The table lists 18 barium-doped crystals with their distance to the site's neighbours, substitution energy and change in volume per atom. All values were calculated with PET-OMat-S in UPET.

```
crystal	crystal structure	defect	mean distance to neighbours (Å)	substitution energy (eV)	change in volume (%)
MgO2	Pa-3	Ba-doped, cell of 48 atoms	2.57	1.72	4.8
CaH2	Pnma	Ba-doped, cell of 24 atoms	2.62	0.75	7.1
Y2O3	P-3m1	Ba-doped, cell of 45 atoms	2.67	4.27	3.3
CaPdBN	P4/nmm	Ba-doped, cell of 64 atoms	2.80	1.22	1.4
SrCaTi2O6	I-42m	Ba-doped, cell of 40 atoms	2.82	0.68	1.1
SrTiO3	cubic perovskite	Ba-doped, cell of 40 atoms	2.83	0.43	0.9
CsO2	I4/mmm	Ba-doped, cell of 24 atoms	2.85	-2.50	-4.9
K2TaNbO6	Fm-3m	Ba-doped, cell of 40 atoms	2.85	-2.18	1.0
CsRbSb2O6	Fm-3m	Ba-doped, cell of 40 atoms	2.87	-4.53	1.3
Sr2TiNbO6	I4/m	Ba-doped, cell of 30 atoms	2.88	0.28	1.3
KNaTiF6	F-43m	Ba-doped, cell of 36 atoms	2.89	-1.73	0.4
ThWB4	Cmmm	Ba-doped, cell of 24 atoms	2.98	3.79	2.2
LaAl2Ge2	P-3m1	Ba-doped, cell of 30 atoms	3.23	0.82	1.7
K2PH4N	Pm	Ba-doped, cell of 32 atoms	3.29	-0.89	-1.8
ThAu	Cmcm	Ba-doped, cell of 24 atoms	3.30	0.81	2.2
SrAl4	I4/mmm	Ba-doped, cell of 25 atoms	3.53	0.01	1.3
SrPtSi	P2_13	Ba-doped, cell of 24 atoms	3.71	0.22	1.1
Ac3In	P6_3/mmc	Ba-doped, cell of 24 atoms	3.88	0.19	1.0
```

As a rule, the substitution energy is higher where the change in volume per atom is larger. The rule does not always hold. Compare Ba-doped CsRbSb2O6 and Ba-doped SrTiO3: change in volume per atom 1.3 % and 0.9 %, substitution energy −4.53 eV and 0.43 eV. Here the crystal with the larger change in volume per atom has the lower substitution energy, against the trend. Ba-doped Y2O3 has the highest substitution energy in the table, 4.27 eV. Ba-doped CsRbSb2O6 has the lowest, −4.53 eV. The substitution energy averages −1.60 eV over the 3 crystals that contain potassium. Over the other crystals it averages 0.54 eV. Each defect is neutral, and its energy is for exchange of atoms with the pure elements.